# Computed mean nearest-neighbour distance, density and formation energy of crystals of three elements

Here are 9 crystals of three elements with their mean nearest-neighbour distance, density and formation energy. None of these numbers were measured. They come from r2SCAN calculations run in VASP. The mean atomic mass is bookkeeping. It follows from the formula of each crystal.

```
crystal	structure	mean nearest-neighbour distance (Å)	density (g/cm³)	mean atomic mass (u)	formation energy (eV/atom)
InCu4Bi	P-6m2	2.55	9.598	96.3	0.2695
Al2Ga3N5	I-4m2	1.91	5.023	33.3	-1.0698
ZnAg6Sn	Pmm2	2.87	9.759	103.9	0.0200
In5AsP4	R3m	2.56	4.886	77.3	-0.3707
Si3Sn3P8	Pm	2.31	3.461	49.2	0.1109
HfTi3Ge4	Pmmm	2.63	7.599	76.6	-0.4828
BaBiO3	cubic perovskite	2.37	7.801	78.9	-2.0061
CsNbSe3	cubic perovskite	2.79	5.592	92.5	-0.9666
TiAl2Co	R3m	2.54	4.575	40.2	-0.0672
```

The mean nearest-neighbour distance ranges from 1.91 Å for Al2Ga3N5 up to 2.87 Å for ZnAg6Sn. Crystals with a higher mean atomic mass mostly have a larger mean nearest-neighbour distance as well. The rule is not strict, though. InCu4Bi and HfTi3Ge4 go against the trend. The mean atomic mass is 96.3 u for InCu4Bi and 76.6 u for HfTi3Ge4. But the mean nearest-neighbour distance is 2.55 Å for InCu4Bi and 2.63 Å for HfTi3Ge4, so it is smaller for InCu4Bi.